## Crystals of space group P6_3/mcm: formation energies

The table below lists the formation energies of 15 crystals of space group P6_3/mcm, calculated with PBEsol in Quantum ESPRESSO. We should add that the mean atomic mass does not come from the calculations, since it is fixed by the chemical formula alone.

\begin{tabular}{lrr}
\hline
crystal & mean atomic mass (u) & formation energy (eV/atom) \\
\hline
Li2CO3 & 12 & -1.9246 \\
Nb5N6 & 50 & -1.3260 \\
Ti3Nb2Al3 & 51 & -0.2227 \\
Sr6GaN5 & 55 & -0.7137 \\
Ti2V3Ge3 & 58 & -0.4306 \\
Nb5P6 & 59 & -0.7465 \\
Sr5As3H & 74 & -1.0891 \\
Ti2Nb3Ge3 & 74 & -0.6160 \\
Ti5Sn3 & 74 & -0.4235 \\
Ta3SnS6 & 85 & -1.1216 \\
Zr5Sn3 & 102 & -0.6404 \\
La5As3 & 115 & -1.1344 \\
La5Sb3 & 132 & -1.0257 \\
Pb5As3H & 140 & 0.1050 \\
La5Bi3 & 165 & -0.8592 \\
\hline
\end{tabular}

The formation energy is highest for Pb5As3H, where it reaches 0.1050 eV/atom, and lowest for Li2CO3, where it comes to -1.9246 eV/atom. Setting the mean atomic mass beside the formation energy, we see no recognizable trend in the values of this table. Consider La5As3 -1.1344 eV/atom, La5Sb3 -1.0257 eV/atom, La5Bi3 -0.8592 eV/atom. Here one element moves down its group of the periodic table, and the formation energy grows steadily from one member to the next.